Calculations with PBE in GPAW 26.7.0 supply the minimum direct gap and ionisation energy of the 8 films with (0001) faces that contain oxygen shown below.

| crystal | crystal structure | film | minimum direct gap (eV) | ionisation energy (eV) |
|---|---|---|---|---|
| SiO2(0001) | P3_121 | 7.3 Å | 3.742 | 8.2 |
| ScIn3O6(0001) | – | 10 Å, Sc at the surface | 1.906 | 6.5 |
| Si2SeO3(0001) | – | 7 Å, Se at the surface | 2.354 | 6.4 |
| Y2O3(0001) | P-3m1 | 17.7 Å | 4.201 | 6.3 |
| ScInO3(0001) | R-3 | 14.5 Å | 2.788 | 6.1 |
| Cu3AgO2(0001) | R-3m | 6.1 Å | 1.062 | 5.5 |
| Cu6Ag2SeO3(0001) | – | 12 Å, Se at the surface | 0.962 | 5.0 |
| InCu3O2(0001) | R-3m | 6.5 Å | 0.905 | 4.7 |

In general, a larger minimum direct gap is accompanied by a higher ionisation energy, though the relation is not strict. Compare Y2O3(0001) and ScIn3O6(0001): the minimum direct gap is larger for Y2O3(0001) (4.201 eV against 1.906 eV), whereas the ionisation energy of Y2O3(0001) is lower (6.3 eV against 6.5 eV). This does not follow the tendency.